**Crystals of space group R3m that contain sulfur: formation energy and mean nearest-neighbour distance**

Each row of the table belongs to one of 13 crystals of space group R3m that contain sulfur and shows its formation energy and mean nearest-neighbour distance, as MACE 0.3.16 calculates them with MACE-MPA-0.

| crystal | formation energy (eV/atom) | mean nearest-neighbour distance (Å) |
|---|---|---|
| Hg2TeS | -0.13 | 2.68 |
| Sn4TeS7 | -0.33 | 2.63 |
| SnPbTeS | -0.41 | 3.00 |
| SnPbSeS | -0.48 | 2.99 |
| Zn2Pb3SeS4 | -0.56 | 2.55 |
| HfSn3Se4S4 | -0.62 | 2.63 |
| Cd7Se5S2 | -0.63 | 2.65 |
| Zn7Se5S2 | -0.74 | 2.43 |
| Mg2Pb3SeS4 | -0.83 | 2.82 |
| MgZn4SeS4 | -0.90 | 2.39 |
| MgAlGaS4 | -0.93 | 2.35 |
| Mg5Zn3S8 | -1.02 | 2.58 |
| Mg2Zn3S5 | -1.04 | 2.38 |

Of all entries, SnPbTeS has the largest mean nearest-neighbour distance, at 3.00 Å, and MgAlGaS4 the smallest mean nearest-neighbour distance, at 2.35 Å. The formation energy and the mean nearest-neighbour distance tend to rise together: a higher formation energy usually comes with a larger mean nearest-neighbour distance. Zn2Pb3SeS4 runs against this tendency: its formation energy is higher than that of Mg2Pb3SeS4 (-0.56 eV/atom against -0.83 eV/atom), yet its mean nearest-neighbour distance is smaller (2.55 Å against 2.82 Å).